Crystals that contain selenium and their computed band gap and density

The table below lists 11 crystals that contain selenium together with their band gap and density, all of which were calculated with PBE in the unnamed code.

```
crystal,structure,band gap (eV),density (g/cm³)
FeSe,NiAs type,0.0,6.6
Ag8SnSe6,Pmn2_1,0.0,6.7
CdHg5Se6,Pm,0.0,7.2
Cs2Se,P6_3/mmc,1.8,4.4
NbBiSe4,Cmmm,0.0,5.9
ZrSeS,R3m,0.2,4.4
CaCdGeSe3,P-6,0.0,4.7
Mg3Cd2Te3Se2,Cm,1.3,4.3
MnPbSe2,I4_1/amd,0.3,7.1
Rb5AgSe3,P-62m,0.9,3.3
Rb5AuSe3,P-62m,0.6,3.7
```

Crystals with a larger band gap tend to have a lower density, although this is a tendency rather than a strict rule. MnPbSe2 and CaCdGeSe3 run against this tendency. MnPbSe2 has the larger band gap (0.3 eV against 0.0 eV), while its density of 7.1 g/cm³ is higher than the 4.7 g/cm³ of CaCdGeSe3. The same reversal appears when Cs2Se is compared with Rb5AuSe3. The band gap of Cs2Se, 1.8 eV, is larger than that of Rb5AuSe3, 0.6 eV, whereas the density of Cs2Se is higher, at 4.4 g/cm³ against 3.7 g/cm³.

Band gaps calculated with PBE are usually smaller than the measured ones.